## Volume per atom and density of crystals that contain titanium

Calculations with PBE+D4 in VASP were carried out for 12 crystals that contain titanium, and the resulting volume per atom and density are tabulated below. Unlike the other values, the mean atomic mass is obtained from the formula alone.

```
crystal	mean atomic mass (u)	volume per atom (Å³)	density (g/cm³)
TiPt3 (Cu3Au type)	158	15.0	17.55
TiSi2 (Fddd)	35	13.7	4.19
TiSi2 (Immm)	35	13.8	4.18
TiCo (CsCl type)	53	12.9	6.86
TiO2 (I4_1/amd)	27	11.5	3.85
TiS2 (CdI2 type)	37	18.5	3.36
TiO2 (rutile)	27	10.5	4.22
BaTiO3 (P4mm)	47	13.1	5.89
TiC (rock salt)	30	10.0	4.98
TiB2 (P6/mmm)	23	8.3	4.63
TiC (WC type)	30	10.6	4.69
TiO2 (P4_2/mnm)	27	10.5	4.22
```

Crystals with a higher mean atomic mass tend to have a larger volume per atom as well. An exception is TiCo: its mean atomic mass is higher than that of TiSi2 (Immm) (53 u against 35 u), yet its volume per atom is smaller (12.9 Å³ against 13.8 Å³). TiC (rock salt) and TiO2 (I4_1/amd) also run counter to the tendency, since for TiC (rock salt) a higher mean atomic mass (30 u vs. 27 u for TiO2 (I4_1/amd)) is accompanied by a smaller volume per atom (10.0 Å³ vs. 11.5 Å³ for TiO2 (I4_1/amd)). Among the crystals listed, the volume per atom is largest for TiS2 at 18.5 Å³ and smallest for TiB2 at 8.3 Å³.